Screening results: electron mean free path at 300 K, product of resistivity and mean free path, density and phonon-limited resistivity at 300 K for elemental crystals

The table below lists the electron mean free path at 300 K, product of resistivity and mean free path, density and phonon-limited resistivity at 300 K of 12 elemental crystals, all calculated with r2SCAN in the unnamed code.

| crystal | electron mean free path at 300 K (nm) | resistivity × mean free path (×10⁻¹⁶ Ω m²) | density (g/cm³) | resistivity from phonons at 300 K (μΩ cm) |
|---|---|---|---|---|
| Na (fcc) | 50.76 | 14.312 | 1.01 | 2.81 |
| Hf (hcp) | 5.54 | 14.067 | 13.27 | 27.26 |
| Pd (P6_3/mmc) | 4.44 | 4.851 | 11.82 | 19.15 |
| Au (P6_3/mmc) | 27.48 | 8.580 | 18.63 | 3.21 |
| Au (fcc) | 30.57 | 8.508 | 18.65 | 2.89 |
| W (bcc) | 19.30 | 8.902 | 19.19 | 5.07 |
| Nb (bcc) | 2.38 | 3.965 | 8.57 | 19.39 |
| Li (fcc) | 11.87 | 9.575 | 0.55 | 8.85 |
| Ag (P6_3/mmc) | 45.38 | 8.623 | 10.36 | 1.96 |
| Cu (R-3m) | 37.18 | 6.836 | 9.22 | 1.94 |
| Au (I4/mmm) | 30.46 | 8.554 | 18.65 | 2.90 |
| Ag (fcc) | 49.36 | 8.495 | 10.36 | 1.78 |

Across this set, knowing the electron mean free path at 300 K of a crystal says little about its product of resistivity and mean free path. Among these crystals, Na has the largest product of resistivity and mean free path, at 14.312 ×10⁻¹⁶ Ω m², while Nb has the smallest product of resistivity and mean free path, at 3.965 ×10⁻¹⁶ Ω m².